The table below gives the change in volume per atom and maximum gap near the Fermi level of 12 point defects in crystals that contain tin. All values come from r2SCAN calculations carried out in the unnamed plane-wave code.

```
crystal     crystal structure                      defect  change in volume (%)  max. gap near the Fermi level (eV)
Si3SnO8                  P2/m  Sb-doped, cell of 48 atoms                  3.89                                2.81
Si2Ge3SnN8                 Pm   S-doped, cell of 28 atoms                  4.48                                2.22
SiGeSn2O8                Cmm2  Nb-doped, cell of 48 atoms                 -0.05                                1.91
SnSiO4                 C222_1  Sb-doped, cell of 24 atoms                  1.67                                1.54
MgCdSn2O6                  R3  Bi-doped, cell of 40 atoms                  1.90                                1.16
CdSnO3                   Pnma                    12.5% Bi                  2.08                                1.15
MnSnO3                    R-3  Cr-doped, cell of 40 atoms                 -2.37                                1.14
MgZnSn2O6                  R3  Cu-doped, cell of 40 atoms                 -0.12                                1.11
ZnSnP2                  I-42d  Ti-doped, cell of 40 atoms                 -0.75                                1.04
Ge2SnTe2Se                 Cm  Bi-doped, cell of 24 atoms                 -0.58                                0.31
Ca3SnO                  Pm-3m                      25% Bi                  0.22                                0.29
Cu2ZnSnSe4              I-42m  Hf-doped, cell of 40 atoms                 -0.26                                0.23
```

On the whole, the change in volume per atom grows with the maximum gap near the Fermi level, although the trend admits exceptions. Cr-doped MnSnO3 and Ca3SnO with 25% Bi depart from the trend. With a maximum gap near the Fermi level of 1.14 eV, Cr-doped MnSnO3 exceeds Ca3SnO with 25% Bi (0.29 eV), yet the change in volume per atom of Cr-doped MnSnO3, -2.37 %, is smaller than that of Ca3SnO with 25% Bi, 0.22 %. For the maximum gap near the Fermi level, Sb-doped Si3SnO8 marks the upper end of the table at 2.81 eV, and Hf-doped Cu2ZnSnSe4 marks the lower end at 0.23 eV. The 4 crystals that contain silicon have a mean maximum gap near the Fermi level of 2.12 eV, the others one of 0.80 eV. Bi-doped MgCdSn2O6 and Cr-doped MnSnO3 have nearly the same maximum gap near the Fermi level, 1.16 eV and 1.14 eV, yet their change in volume per atom differs clearly: 1.90 % against -2.37 %.